The table lists the density, maximum atomic spin moment, lattice parameter a and degree of spin polarisation near the Fermi level of 9 crystals of space group I4/mmm that contain germanium, all calculated with PBEsol in VASP.

```
crystal   density (g/cm³)  max. spin moment of an atom (μB)  a (Å)  degree of spin polarisation (%)
RuGe2                 9.2                               0.2  3.289                            19.86
NdCo2Ge2              8.5                               3.0  3.933                            56.48
NdAu2Ge2             11.4                               3.1  4.374                            77.56
GdTiGe                7.4                               7.0  4.002                             8.27
SmCo2Ge2              8.7                               5.4  3.934                            73.45
Ru2Ge3                9.8                               0.4  3.186                             5.74
MnAgGe                8.3                               3.2  3.726                             2.24
GdFe2Ge2              8.8                               6.8  3.985                            33.10
YFe2Ge2               7.4                               0.6  3.951                            48.93
```

Of all entries, GdTiGe shows the largest maximum atomic spin moment and RuGe2 the smallest, with 7.0 μB and 0.2 μB respectively. The maximum atomic spin moment and the lattice parameter a tend to rise together: crystals with a larger maximum atomic spin moment mostly show a larger lattice parameter a. The tendency does not hold for MnAgGe and YFe2Ge2. Of the two, MnAgGe has the larger maximum atomic spin moment (3.2 μB against 0.6 μB), while its lattice parameter a is smaller: 3.726 Å against 3.951 Å.